**Formation energy, elastic constant C13 and mean nearest-neighbour distance for a set of crystals that contain boron**

Using SevenNet-0 in SevenNet, we obtain the formation energy, elastic constant C13 and mean nearest-neighbour distance of 10 crystals that contain boron. The table below lists the results. These results say nothing about whether each crystal can actually be synthesised. Some exist only as computed structures.

<table>
<tr><th>crystal</th><th>structure</th><th>formation energy (eV/atom)</th><th>C13 (GPa)</th><th>mean nearest-neighbour distance (Å)</th></tr>
<tr><td>Li2GaBC2</td><td>P-6m2</td><td>0.296</td><td>16</td><td>1.98</td></tr>
<tr><td>InBP2</td><td>P3m1</td><td>0.128</td><td>56</td><td>2.12</td></tr>
<tr><td>AlB2</td><td>P6/mmm</td><td>-0.072</td><td>45</td><td>1.95</td></tr>
<tr><td>Zn3BN3</td><td>P4/mmm</td><td>-0.098</td><td>81</td><td>1.77</td></tr>
<tr><td>B8AsP3N4</td><td>R3m</td><td>-0.249</td><td>87</td><td>1.68</td></tr>
<tr><td>B2PN</td><td>I-42d</td><td>-0.312</td><td>118</td><td>1.70</td></tr>
<tr><td>WB3</td><td>R-3m</td><td>-0.318</td><td>198</td><td>1.88</td></tr>
<tr><td>CaPt6B2</td><td>P6/mmm</td><td>-0.541</td><td>108</td><td>2.26</td></tr>
<tr><td>ZrHfIr6B</td><td>P4mm</td><td>-0.741</td><td>214</td><td>2.39</td></tr>
<tr><td>Sc2BN3</td><td>P-3m1</td><td>-0.819</td><td>238</td><td>2.03</td></tr>
</table>

The elastic constant C13 is highest for Sc2BN3, at 238 GPa, and lowest for Li2GaBC2, at 16 GPa. Where the formation energy is higher, the elastic constant C13 is mostly lower. The tendency does not hold for InBP2 and AlB2. With 0.128 eV/atom against -0.072 eV/atom, InBP2 has the higher formation energy, yet its elastic constant C13 is higher: 56 GPa against 45 GPa.